Volume per atom, Fermi velocity and density of states near the Fermi level of crystals of two elements

The following table collects the volume per atom, Fermi velocity and density of states near the Fermi level for 13 crystals of two elements. Every entry comes from a calculation with optB88-vdW in VASP.

```
crystal     structure  volume per atom (Å³)  mean Fermi velocity (×10⁵ m/s)  DOS within 0.2 eV of the Fermi level (states/eV per atom)
Ni2H             R-3m                 7.910                             2.1                                                      1.153
FeCo        CsCl type                11.344                             3.5                                                      0.807
TaP           WC type                16.058                             4.0                                                      0.155
Cu2Ir       CdI2 type                13.107                             4.1                                                      0.737
ZnRh        CsCl type                13.768                             5.0                                                      0.737
Al2Co    antifluorite                14.985                             5.6                                                      0.634
YMg3            Fm-3m                24.072                             6.2                                                      0.471
NiSb        NiAs type                17.750                             6.3                                                      0.569
IrSn2        fluorite                22.302                             7.1                                                      0.472
W2Mo           I4/mmm                15.958                             7.2                                                      0.537
PtSn        NiAs type                20.901                             9.0                                                      0.402
Mg2Pt    antifluorite                20.331                             9.7                                                      0.290
AgAu           P4/mmm                17.742                            12.2                                                      0.295
```

Here the two properties run against each other: where the density of states near the Fermi level is higher, the volume per atom is usually smaller. An exception appears with IrSn2 and TaP. Although IrSn2 has the higher density of states near the Fermi level (0.472 states/eV per atom against 0.155 states/eV per atom), its volume per atom of 22.302 Å³ is larger than the 16.058 Å³ of TaP. Reading down the volume per atom column, YMg3 has the largest value at 24.072 Å³, and Ni2H has the smallest at 7.910 Å³.